Computed surface energy and work function of selected films with (010) faces

Below are the surface energy and work function of 12 films with (010) faces, each obtained from a PBEsol calculation in VASP.

```
crystal         crystal structure    film  surface energy (J/m²)  work function (eV)
Pt3Se4S2(010)                C2/m   5.6 Å                   1.05                 5.5
Cu2GeSe3(010)                  Cc   5.9 Å                   0.37                 5.3
PdPtGe2(010)               Pmc2_1   6.2 Å                   1.80                 4.9
TaW(010)                     Cmmm   6.9 Å                   3.10                 4.9
Si3Ge3SnC(010)                 Cm   3.8 Å                   0.98                 4.8
TiW3(010)                    Cmmm   9.0 Å                   3.17                 4.8
AlNi2As(010)               Pmc2_1  11.1 Å                   1.33                 4.7
Ta4V(010)                    Fmmm   4.6 Å                   2.55                 4.7
NiPdSi2(010)               P2_1/m   3.4 Å                   1.78                 4.6
Al5CoNi(010)                   Cm   4.2 Å                   1.53                 4.3
TiSe(010)                    Pnma   3.4 Å                   0.82                 4.1
TaNb2C3(010)                 Immm   4.4 Å                   1.87                 3.4
```

Range of the work function: from 3.4 eV for TaNb2C3(010) to 5.5 eV for Pt3Se4S2(010). Across these crystals, the work function does not follow the surface energy in any clear way.